The following data cover 10 crystals of space group F-43m that contain bismuth. For each crystal they give the formation energy and density, calculated with PET-MAD-S 1.6 in UPET.

```
crystal      formation energy (eV/atom)  density (g/cm³)
AuHg2Bi                          0.2132           13.985
Ag2AuBi                          0.1078           12.521
Cu2AuBi                          0.3087           12.351
Ag2HgBi                          0.2072           11.426
CuAgPdBi                         0.1181           11.215
In2AuBi                          0.0848           10.450
Li2AuBi                         -0.4708            9.136
K2AuBi                          -0.2885            6.968
Rb2KBi                          -0.4953            4.065
CsRbTlBiCl6                     -1.6413            3.807
```

In most cases, a higher formation energy goes with a higher density. Ag2HgBi runs against this tendency when compared with Ag2AuBi. Its formation energy is higher, with 0.2072 eV/atom as opposed to 0.1078 eV/atom. Its density, however, is lower, with 11.426 g/cm³ as opposed to 12.521 g/cm³. AuHg2Bi shows the highest density in the table, with 13.985 g/cm³. CsRbTlBiCl6 lies at the other end, with 3.807 g/cm³.